Crystals that contain nitrogen: band gap and minimum optical phonon frequency

The table below lists the band gap and minimum optical phonon frequency of 14 crystals that contain nitrogen, calculated with r2SCAN in the unnamed plane-wave code.

| crystal | structure | band gap (eV) | min. optical phonon at Γ (cm⁻¹) |
|---|---|---|---|
| ZrW3N4 | Pm-3m | 0.000 | -382.2 |
| YAlN2 | P-6m2 | 0.839 | -369.5 |
| TiMo3N4 | Pm-3m | 0.000 | -352.5 |
| GaSb3N4 | P-43m | 0.000 | -303.9 |
| ZrAlCN | P4/mmm | 0.000 | -109.2 |
| Li3N | P6/mmm | 1.483 | -30.0 |
| Th2BiN2 | I4/mmm | 0.000 | 51.6 |
| Na3N | ReO3 type | 0.000 | 101.0 |
| Al3Ga2InN6 | Pm | 2.313 | 104.9 |
| MgGeN2 | R3m | 0.650 | 161.9 |
| LuSc4N5 | I4/m | 0.271 | 187.4 |
| Sc4AlN5 | C2/m | 0.609 | 198.0 |
| NbWCN | Pmm2 | 0.000 | 204.1 |
| Ti4C3N | Pm-3m | 0.000 | 293.3 |

Across the table, the minimum optical phonon frequency gave no clear indication of the band gap. Ti4C3N came out with the highest minimum optical phonon frequency, 293.3 cm⁻¹, while ZrW3N4 had the lowest minimum optical phonon frequency, -382.2 cm⁻¹. In the phonon table, negative frequencies stood for imaginary ones, which meant that the structure was not stable in this form.